**Point defects in crystals that contain selenium: distance to the site's neighbours and change in volume per atom**

This table holds calculated distance to the site's neighbours and change in volume per atom for 15 point defects in crystals that contain selenium. The method was PET-OMat-S+D3(BJ), and the program was UPET.

| crystal | crystal structure | defect | mean distance to neighbours (Å) | change in volume (%) |
|---|---|---|---|---|
| SrMgSe2 | R-3m | 12.5% Br, −1.5% biaxial strain in the (0001) plane | 3.0117 | 1.564 |
| Sb4Te3Se3 | Pm | 16.7% Cl | 2.9112 | 0.908 |
| GaSe | R3m | Sb-doped, −1% biaxial strain in the (0001) plane, cell of 28 atoms | 2.5858 | 0.353 |
| Mo2TeSe3 | P3m1 | Ta-doped, cell of 24 atoms | 2.5704 | 0.240 |
| HfSe2 | CdI2 type | Zr-doped, cell of 27 atoms | 2.6865 | 0.053 |
| ZrHf2SeS5 | P3m1 | Sb-doped, cell of 36 atoms | 2.9380 | 0.019 |
| K3SbSe4 | R3c | P-doped, cell of 32 atoms | 2.4452 | -0.327 |
| Ga2TeSe | P-6m2 | Cl-doped, cell of 32 atoms | 2.5766 | -0.859 |
| Cu2ZnSnSe4 | I-4 | Au-doped, cell of 40 atoms | 2.5401 | -0.906 |
| Sb2TeSe2 | R-3m | Bi-doped, cell of 35 atoms | 3.1052 | -1.090 |
| WSe2 | P6_3/mmc | 25% V, −0.5% biaxial strain in the (0001) plane | 2.4707 | -1.258 |
| Sn3SeS5 | P3m1 | 5% Sb | 2.9843 | -1.347 |
| In4TeSeS2 | R3m | As-doped, cell of 32 atoms | 2.6050 | -1.585 |
| Se | P3_221 | 5.56% Sb | 2.6785 | -1.837 |
| Sn5Se6S4 | P-3m1 | 8.33% P | 2.6237 | -1.985 |

The largest change in volume per atom is that of SrMgSe2 with 12.5% Br, at 1.564 %, and the smallest is that of Sn5Se6S4 with 8.33% P, at -1.985 %. Knowing the change in volume per atom of a crystal here says little about its distance to the site's neighbours. For the 3 crystals that contain tin, the change in volume per atom averages -1.413 %. The remaining crystals average -0.318 %.